The density, formation energy, maximum atomic spin moment and volume per atom of 7 crystals of space group C222 were calculated with PBEsol in the unnamed code and are gathered in the table that follows.

| crystal | density (g/cm³) | formation energy (eV/atom) | max. spin moment of an atom (μB) | volume per atom (Å³) |
|---|---|---|---|---|
| HfTiNb2O8 | 5.8 | -2.9062 | 0.435 | 12.85 |
| HfTiTa2O8 | 7.7 | -2.9571 | 0.683 | 12.90 |
| Hf2TiVO8 | 6.5 | -3.0826 | 0.750 | 12.44 |
| HfTiV2O8 | 5.4 | -2.8098 | 0.764 | 11.58 |
| Mg12Co5Ni | 3.6 | 0.0427 | 1.091 | 16.61 |
| V2Zn5Pt | 9.4 | -0.0518 | 1.209 | 13.75 |
| Mn2TeSe | 5.1 | -0.1237 | 3.861 | 25.62 |

Sorting the table by maximum atomic spin moment shows the formation energy changing in the same direction in most cases, if not in all. Not every pair follows it, however. For Hf2TiVO8 the maximum atomic spin moment is 0.750 μB and for HfTiNb2O8 it is 0.435 μB, so Hf2TiVO8 has the larger maximum atomic spin moment, but its formation energy of -3.0826 eV/atom is lower than the -2.9062 eV/atom found for HfTiNb2O8. Mn2TeSe and Mg12Co5Ni likewise run against the tendency, since Mn2TeSe combines the larger maximum atomic spin moment of the two, 3.861 μB versus 1.091 μB, with a formation energy of -0.1237 eV/atom that is lower than the 0.0427 eV/atom found for Mg12Co5Ni. In the sequence HfTiV2O8 -2.8098 eV/atom, HfTiNb2O8 -2.9062 eV/atom, HfTiTa2O8 -2.9571 eV/atom, only one element changes, descending its group, and the formation energy goes down each time.